# Table of gap between filled and empty levels and maximum atomic spin moment for point defects in crystals that contain silicon

I calculated the gap between filled and empty levels and maximum atomic spin moment of 11 point defects in crystals that contain silicon with HSE06@PBE, using GPAW, and the table lists the results. The structures used here had been relaxed beforehand with PBEsol, not with the method of the calculations themselves.

```
crystal    crystal structure                                      defect  gap between filled and empty levels (eV)  max. spin moment of an atom (μB)
Si3N4                 P6_3/m            N interstitial, cell of 29 atoms                                       2.2                             0.162
SiO2                      P1                                    12.5% Bi                                       1.6                             0.189
Si5GeN8                  I-4                   C-doped, cell of 28 atoms                                       2.3                             0.228
MgZnSiO4                Imma                  Sb-doped, cell of 28 atoms                                       1.3                             0.241
In2Si2O7                C2/m                                     14.3% N                                       2.2                             0.264
HfSiSn2O8               Cmmm                   N-doped, cell of 24 atoms                                       3.0                             0.292
SiGeO4                Pmn2_1                                     6.25% N                                       2.7                             0.300
SnSiO4                C222_1                                     12.5% P                                       2.1                             0.315
MgZnSi2O6                 R3            F interstitial, cell of 41 atoms                                       3.6                             0.370
Zn2SiO4                I-42d                Si vacancy, cell of 27 atoms                                       1.7                             0.469
Si3SnO8                   C2  Si vacancy (site 2 of 2), cell of 23 atoms                                       2.1                             0.557
```

The maximum atomic spin moment ranges from 0.162 μB for the N interstitial in Si3N4 to 0.557 μB for the Si vacancy in Si3SnO8. Knowing the maximum atomic spin moment of a crystal in this table tells little about its gap between filled and empty levels. The 3 crystals that contain tin have a mean maximum atomic spin moment of 0.388 μB. The others average 0.278 μB.